The following values of band gaps for 8 crystals of space group Cc are calculated, not measured. The calculations used PBEsol as implemented in Quantum ESPRESSO. These calculations start from structures that had already been relaxed with PBE. The mean atomic mass is not a calculated result but follows directly from the formula.

\begin{tabular}{lrr}
\hline
crystal & band gap (eV) & mean atomic mass (u) \\
\hline
SiGeO4 & 4.115 & 27.5 \\
Si5GeN8 & 4.026 & 23.2 \\
Si2GeN4 & 3.177 & 26.4 \\
HfSi2N4 & 1.839 & 41.5 \\
SiGeSnS6 & 1.575 & 45.8 \\
Au2SnS3 & 1.206 & 101.5 \\
Au2PbS3 & 0.330 & 116.2 \\
Si5GeSb8 & 0.000 & 84.8 \\
\hline
\end{tabular}

Where the band gap is larger, the mean atomic mass is usually lower, although the relation is not strict. Compare SiGeO4 and Si5GeN8: the band gap is larger for SiGeO4 (4.115 eV as opposed to 4.026 eV), yet the mean atomic mass of SiGeO4 is higher, at 27.5 u against 23.2 u.